Each of the 11 films that contain tungsten in the table was calculated with PBEsol in GPAW 26.7.0, and the columns give the resulting density of states near the Fermi level, work function and surface energy.

```
crystal         crystal structure    film  DOS within 0.2 eV of the Fermi level (states/eV per atom)  work function (eV)  surface energy (J/m²)
WMo(001)                     Pmmm   4.4 Å                                                      1.008                 4.6                   3.20
WMoN(110)                  I4_1md   4.5 Å                                                      0.973                 4.3                   3.10
NbW(110)                     Cmme   9.2 Å                                                      0.954                 4.0                   3.26
AgW3(010)                    Cmmm   8.8 Å                                                      0.846                 4.8                   2.67
W3Mo(010)                    Immm   8.9 Å                                                      0.768                 4.8                   3.48
W6C5(010)                    C2/m   4.6 Å                                                      0.678                 4.9                   3.14
In2WMoAs2(100)               C2/m  14.0 Å                                                      0.655                 4.2                   0.82
ZrWC2(11-20)                P-6m2   9.1 Å                                                      0.622                 3.4                   2.73
Ta2WSi6(001)                 C222  13.1 Å                                                      0.599                 4.1                   2.47
RuWO4(010)                   Cmmm   6.8 Å                                                      0.549                 5.5                   1.23
IrWO5(010)                   Amm2   7.8 Å                                                      0.351                 5.8                   0.78
```

Most crystals with a higher surface energy also show a higher density of states near the Fermi level, although the pattern is not strict. The tendency does not hold for W3Mo(010) and WMoN(110). With 3.48 J/m² against 3.10 J/m², W3Mo(010) leads in surface energy, while its density of states near the Fermi level of 0.768 states/eV per atom is lower than the 0.973 states/eV per atom of WMoN(110).

WMoN(110) and W6C5(010) have nearly the same surface energy, 3.10 J/m² and 3.14 J/m², but clearly different density of states near the Fermi level: 0.973 states/eV per atom against 0.678 states/eV per atom. The highest surface energy in the table belongs to W3Mo(010) (3.48 J/m²), the lowest to IrWO5(010) (0.78 J/m²).